Below are the Poisson's ratio, longitudinal speed of sound and Young's modulus for 15 crystals of space group Cm. All values are my own calculations, done with MACE-MPA-0 in MACE 0.3.16.

| crystal | Poisson's ratio | longitudinal speed of sound (km/s) | Young's modulus (GPa) |
|---|---|---|---|
| NbWSi3Ge | 0.22 | 6.9 | 345 |
| Zr3W3C5 | 0.26 | 6.4 | 350 |
| Al6SbN5 | 0.28 | 6.7 | 127 |
| Li4SiGeS6 | 0.29 | 5.0 | 42 |
| AlGa2InSbAs3 | 0.29 | 4.3 | 69 |
| LuGa2InO6 | 0.30 | 5.3 | 146 |
| Al5Ga3As7P | 0.30 | 5.6 | 93 |
| ZrHfInTlO6 | 0.30 | 3.6 | 51 |
| Al5InAs5P | 0.31 | 5.7 | 87 |
| In3SbAsP | 0.32 | 3.9 | 53 |
| AlGaBi2 | 0.33 | 3.2 | 46 |
| ZrHf4Ti3O4 | 0.33 | 5.2 | 181 |
| Ta2W3N5 | 0.34 | 6.0 | 377 |
| GeSn3C2 | 0.35 | 4.6 | 79 |
| YSc2Al3N6 | 0.36 | 7.8 | 131 |

On the whole, the Young's modulus is higher where the longitudinal speed of sound is higher. YSc2Al3N6 and Ta2W3N5 go against this. YSc2Al3N6 has the higher longitudinal speed of sound of the two, 7.8 km/s compared with 6.0 km/s, but its Young's modulus, 131 GPa, is lower than the 377 GPa of Ta2W3N5.

Al6SbN5 and ZrHf4Ti3O4 also go against the trend: Al6SbN5 has the higher longitudinal speed of sound (6.7 km/s against 5.2 km/s), yet its Young's modulus is lower, 127 GPa against 181 GPa for ZrHf4Ti3O4. Ta2W3N5 has the highest Young's modulus in the table, 377 GPa, and Li4SiGeS6 has the lowest Young's modulus, 42 GPa.